# Crystals that contain silicon compared by band gaps

GPAW calculations with PBEsol give the band gaps of the 10 crystals that contain silicon listed here. All crystal structures had been relaxed with PBE prior to these calculations. The mean atomic mass requires no calculation beyond the formula.

| crystal | structure | band gap (eV) | mean atomic mass (u) |
|---|---|---|---|
| SiCO4 | P321 | 5.658 | 17.3 |
| SiGeCO6 | P2 | 4.182 | 23.2 |
| TiSiC2 | P-4m2 | 0.355 | 25.0 |
| Si11C | Cm | 0.000 | 26.7 |
| SiGe3O8 | C2 | 3.592 | 31.2 |
| SiGeSn2O8 | Pm | 0.921 | 38.8 |
| Si11Pb | Cm | 0.000 | 43.0 |
| Ni3PdSi3Ge | Pm | 0.000 | 54.9 |
| ZrHfCo4Si4 | Cmmm | 0.000 | 61.8 |
| Si4Ge3Sn2Pb | Pm | 0.000 | 77.5 |

Crystals with a higher mean atomic mass mostly have a smaller band gap. One departure: SiGe3O8 exceeds TiSiC2 in mean atomic mass (31.2 u against 25.0 u), while its band gap of 3.592 eV is larger than the 0.355 eV of TiSiC2. The mean band gap is 3.588 eV for the 4 crystals that contain oxygen and 0.059 eV for all others. Band gaps calculated with PBEsol usually fall below measured ones.